Calculated Poisson's ratio and longitudinal speed of sound of crystals of three elements

Calculated values of the Poisson's ratio and longitudinal speed of sound are given below for 14 crystals of three elements. They were obtained with MACE-MPA-0+D3(BJ), using MACE.

\begin{tabular}{lrrr}
\hline
crystal & structure & Poisson's ratio & longitudinal speed of sound (km/s) \\
\hline
Cs2GeI6 & Fm-3m & 0.36 & 1.86 \\
NbAu3Se4 & P-43m & 0.34 & 2.37 \\
BiPTe2 & P3m1 & 0.35 & 2.93 \\
LiAgS & Cmcm & 0.31 & 3.20 \\
GaInAs2 & P-4m2 & 0.33 & 4.15 \\
GdGa3O6 & Cm & 0.35 & 5.43 \\
Y3GaO6 & R3 & 0.33 & 6.43 \\
YNbO4 & P2/c & 0.32 & 6.56 \\
Ge3N2O3 & Cmcm & 0.27 & 6.91 \\
ScGa3O6 & R3 & 0.32 & 7.21 \\
Zr3GeO8 & C2/m & 0.30 & 7.50 \\
Mg4ZnO5 & C2/m & 0.22 & 8.49 \\
Sc3GaN4 & Cmmm & 0.24 & 8.95 \\
ScAl3O6 & R3 & 0.27 & 9.61 \\
\hline
\end{tabular}

The highest Poisson's ratio in the table is found for Cs2GeI6 (0.36), and the lowest Poisson's ratio for Mg4ZnO5 (0.22). A tendency is seen for the Poisson's ratio to decrease as the longitudinal speed of sound increases: crystals with a higher longitudinal speed of sound mostly show a lower Poisson's ratio. An exception is provided by Y3GaO6 and LiAgS. The longitudinal speed of sound is higher for Y3GaO6, at 6.43 km/s compared with 3.20 km/s, yet the Poisson's ratio of Y3GaO6 is higher, at 0.33 compared with 0.31. Another deviation is observed for ScAl3O6 and Mg4ZnO5. Of the two, the higher longitudinal speed of sound belongs to ScAl3O6, at 9.61 km/s against 8.49 km/s, whereas the Poisson's ratio of ScAl3O6 is higher, at 0.27 against 0.22. When the 3 crystals that contain scandium are taken separately, their Poisson's ratios average 0.28. The other crystals average 0.32.